**Debye temperature and shear modulus of crystals of space group Fm-3m**

This table contains 8 crystals of space group Fm-3m. Their Debye temperature and shear modulus were not taken from experiment but calculated with PBEsol in VASP 6.6.1.

| crystal | elastic Debye temperature (K) | shear modulus (GPa) |
|---|---|---|
| SrHf2CdO6 | 465.63 | 89.5 |
| Cu7W | 342.26 | 59.4 |
| Ba2LiBrO6 | 403.80 | 48.1 |
| CsKMg2F6 | 455.86 | 44.2 |
| HfZn3 | 243.65 | 32.9 |
| K2GaAgF6 | 241.33 | 12.7 |
| Rb2ZrCl6 | 161.53 | 6.8 |
| Cs2SnF6 | 138.69 | 5.8 |

A tendency is seen for the Debye temperature to be higher where the shear modulus is higher. One deviation is found for Cu7W and CsKMg2F6. The shear modulus is 59.4 GPa for Cu7W and 44.2 GPa for CsKMg2F6, while the Debye temperature is 342.26 K and 455.86 K, so the Debye temperature of Cu7W is lower despite its higher shear modulus. The 3 crystals that contain fluorine have a mean shear modulus of 20.9 GPa, the remaining ones a mean of 47.3 GPa.